Minimum optical phonon frequency, maximum zone-centre phonon frequency without LO shift and minimum direct gap for a set of crystals of two elements

This entry covers 19 crystals of two elements. Their minimum optical phonon frequency, maximum zone-centre phonon frequency without LO shift and minimum direct gap were calculated with r2SCAN+D3(BJ)-ATM, using the unnamed code.

<table>
<tr><th>crystal</th><th>min. optical phonon at Γ (cm⁻¹)</th><th>max. phonon at Γ, no LO shift (cm⁻¹)</th><th>minimum direct gap (eV)</th></tr>
<tr><td>BN (wurtzite)</td><td>488</td><td>1148.06</td><td>9.02</td></tr>
<tr><td>SrF2 (fluorite)</td><td>226</td><td>293.69</td><td>7.74</td></tr>
<tr><td>BaO2 (I4/mmm)</td><td>173</td><td>911.04</td><td>2.70</td></tr>
<tr><td>SrCl2 (fluorite)</td><td>144</td><td>186.78</td><td>5.99</td></tr>
<tr><td>CdCl2 (R-3m)</td><td>134</td><td>230.11</td><td>4.37</td></tr>
<tr><td>ZnCl2 (R-3m)</td><td>128</td><td>261.64</td><td>5.10</td></tr>
<tr><td>SnO2 (P4_2/mnm)</td><td>114</td><td>769.59</td><td>1.82</td></tr>
<tr><td>AlP (wurtzite)</td><td>110</td><td>443.58</td><td>2.95</td></tr>
<tr><td>ZnO (wurtzite)</td><td>91</td><td>550.41</td><td>1.25</td></tr>
<tr><td>Ga2S3 (Cc)</td><td>74</td><td>407.52</td><td>2.37</td></tr>
<tr><td>MgS (P6_3mc)</td><td>65</td><td>408.31</td><td>4.21</td></tr>
<tr><td>HfSe2 (P2_1/c)</td><td>54</td><td>246.84</td><td>1.27</td></tr>
<tr><td>CdS (wurtzite)</td><td>41</td><td>300.04</td><td>1.66</td></tr>
<tr><td>HgO (P3_221)</td><td>39</td><td>593.99</td><td>1.81</td></tr>
<tr><td>WSe2 (P6_3/mmc)</td><td>20</td><td>310.08</td><td>1.60</td></tr>
<tr><td>C5Br4 (P2_1/c)</td><td>17</td><td>1528.91</td><td>2.09</td></tr>
<tr><td>AlS (P6_3mc)</td><td>16</td><td>503.67</td><td>2.78</td></tr>
<tr><td>GaS (P6_3mc)</td><td>15</td><td>365.85</td><td>2.27</td></tr>
<tr><td>InTe (P6_3/mmc)</td><td>15</td><td>205.78</td><td>0.83</td></tr>
</table>

- Where the minimum optical phonon frequency is higher, the minimum direct gap is mostly larger too.
- ZnO has a higher minimum optical phonon frequency than AlS, at 91 cm⁻¹ against 16 cm⁻¹. Yet its minimum direct gap is smaller, at 1.25 eV against 2.78 eV.
- BN has the largest minimum direct gap in the table, at 9.02 eV. InTe has the smallest, at 0.83 eV.
- Averaged over the 3 crystals that contain chlorine, the minimum direct gap is 5.15 eV. Averaged over all others, it is 2.90 eV.